**Table of density of states near the Fermi level and Fermi velocity, crystals of space group Cmmm**

Calculated values (r2SCAN, GPAW 26.7.0) of the density of states near the Fermi level and Fermi velocity are tabulated for 7 crystals of space group Cmmm. Relaxation of the structures had been done with PBE in advance. The mean atomic mass requires no calculation beyond the formula.

| crystal | DOS within 0.2 eV of the Fermi level (states/eV per atom) | mean Fermi velocity (×10⁵ m/s) | mean atomic mass (u) |
|---|---|---|---|
| TaV | 1.644 | 3.998 | 115.9 |
| TiNbGe2 | 0.498 | 4.341 | 71.5 |
| TiSi | 0.548 | 4.734 | 38.0 |
| Hf2AlGa | 0.651 | 4.866 | 113.4 |
| TaAl | 0.350 | 5.990 | 104.0 |
| WMo | 0.483 | 7.994 | 139.9 |
| S | 0.438 | 15.245 | 32.1 |

The Fermi velocity ranges from 3.998 ×10⁵ m/s for TaV to 15.245 ×10⁵ m/s for S. Crystals with a higher density of states near the Fermi level mostly have a lower Fermi velocity. Against the tendency, the Fermi velocity of Hf2AlGa is higher than that of TiNbGe2 (4.866 ×10⁵ m/s against 4.341 ×10⁵ m/s), although Hf2AlGa has the higher density of states near the Fermi level (0.651 states/eV per atom against 0.498 states/eV per atom).